Computed work function, mean nearest-neighbour distance and density of states near the Fermi level for single layers

The table lists the work function, mean nearest-neighbour distance and density of states near the Fermi level of 7 single layers, calculated with optB88-vdW in CP2K.

| crystal | work function (eV) | mean nearest-neighbour distance (Å) | DOS within 0.2 eV of the Fermi level (states/eV per atom) |
|---|---|---|---|
| AuC12 | 4.819 | 1.582 | 0.1 |
| LiC12 | 3.584 | 1.505 | 0.2 |
| ZrTe2 | 4.996 | 2.928 | 0.3 |
| TaSnS4 | 5.879 | 2.499 | 0.4 |
| NbMoTe4 | 5.089 | 2.810 | 0.5 |
| HfWSe4 | 5.784 | 2.603 | 0.6 |
| IrO2 | 6.785 | 2.025 | 0.9 |

Density of states near the Fermi level and work function broadly go together in this set, with a higher density of states near the Fermi level usually matched by a larger work function. LiC12 and AuC12 run against this tendency. The density of states near the Fermi level of LiC12 is higher (0.2 states/eV per atom against 0.1 states/eV per atom), yet its work function is smaller (3.584 eV against 4.819 eV). Of all entries, the work function is largest for IrO2, at 6.785 eV, and smallest for LiC12, at 3.584 eV.